## Lattice parameter a and formation energy for crystals of space group P6/mmm that contain nickel

The following 8 crystals of space group P6/mmm that contain nickel are listed with their lattice parameter a and formation energy, as calculated in SevenNet 0.13.0 with SevenNet-l3i5. Unlike the other values, the mean atomic mass is not computed. It is derived from the formula.

| crystal | a (Å) | mean atomic mass (u) | formation energy (eV/atom) |
|---|---|---|---|
| YNi4B | 4.977 | 55.75 | −0.504 |
| LaNi5 | 4.987 | 72.06 | −0.312 |
| Ni3AuSn2 | 5.292 | 101.74 | −0.130 |
| InNi3Sn2 | 5.354 | 88.05 | −0.239 |
| YNi5 | 4.881 | 63.73 | −0.342 |
| Ni3Sn2Sb | 5.386 | 89.21 | −0.187 |
| LuNi5 | 4.811 | 78.07 | −0.362 |
| ScNi5 | 4.737 | 56.40 | −0.304 |

As a tendency, lattice parameter a is larger in crystals whose mean atomic mass is higher. The tendency does not hold for LuNi5 and YNi4B. Although the mean atomic mass of LuNi5 (78.07 u) is higher than that of YNi4B (55.75 u), its lattice parameter a (4.811 Å) is smaller than that of YNi4B (4.977 Å). The mean lattice parameter a is 5.344 Å among the 3 crystals that contain tin and 4.879 Å among the others. With only one element changing down its group, the lattice parameter a grows at each step (ScNi5 4.737 Å, YNi5 4.881 Å, LaNi5 4.987 Å).